### Results for point defects in crystals that contain tungsten: density of states near the Fermi level and outward shift of the neighbours

The table lists the density of states near the Fermi level and outward shift of the neighbours of 9 point defects in crystals that contain tungsten, all calculated with PBEsol in GPAW 26.7.0.

\begin{tabular}{lrrrr}
\hline
crystal & crystal structure & defect & DOS within 0.4 eV of the Fermi level (states/eV per atom) & mean outward shift of neighbours (Å) \\
\hline
NbWC2 & P-6m2 & W-on-Nb antisite, cell of 32 atoms & 0.37 & -0.03 \\
WMoC2 & Pmm2 & Mo vacancy, cell of 31 atoms & 0.30 & 0.10 \\
TaNbW2C4 & P3m1 & C vacancy (next to 3 Nb and 3 W), cell of 31 atoms & 0.35 & 0.07 \\
WSi2 & I4/mmm & Si vacancy, −0.5\% biaxial strain in the (001) plane, cell of 26 atoms & 0.33 & -0.02 \\
TaWMo2P4 & Amm2 & Mo vacancy (site 2 of 2), cell of 23 atoms & 0.35 & -0.06 \\
WMo7 & Im-3m & Mo-on-W antisite, cell of 32 atoms & 0.65 & 0.00 \\
W3MoSi6Ge2 & Pm & Si vacancy (next to 1 Mo, 5 Si and 4 W), cell of 23 atoms & 0.37 & -0.03 \\
AlWMo2 & Heusler & Al vacancy, cell of 31 atoms & 0.87 & -0.16 \\
W2Mo2Si5Ge3 & Pm & Si-on-W antisite (next to 4 Ge and 6 Si), cell of 24 atoms & 0.33 & 0.03 \\
\hline
\end{tabular}

The table shows a tendency for the density of states near the Fermi level to drop as the outward shift of the neighbours rises. The Mo-on-W antisite in WMo7 and the Mo vacancy in TaWMo2P4 go against this tendency. The Mo-on-W antisite in WMo7 has the larger outward shift of the neighbours (0.00 Å against -0.06 Å), yet its density of states near the Fermi level, 0.65 states/eV per atom, is higher than that of the Mo vacancy in TaWMo2P4, 0.35 states/eV per atom. The C vacancy in TaNbW2C4 and the Si vacancy in WSi2 do not follow the tendency either. The C vacancy in TaNbW2C4 reaches the larger outward shift of the neighbours of the two (0.07 Å against -0.02 Å), yet its density of states near the Fermi level (0.35 states/eV per atom) is higher than that of the Si vacancy in WSi2 (0.33 states/eV per atom). The outward shift of the neighbours is largest for the Mo vacancy in WMoC2 at 0.10 Å and smallest for the Al vacancy in AlWMo2 at -0.16 Å.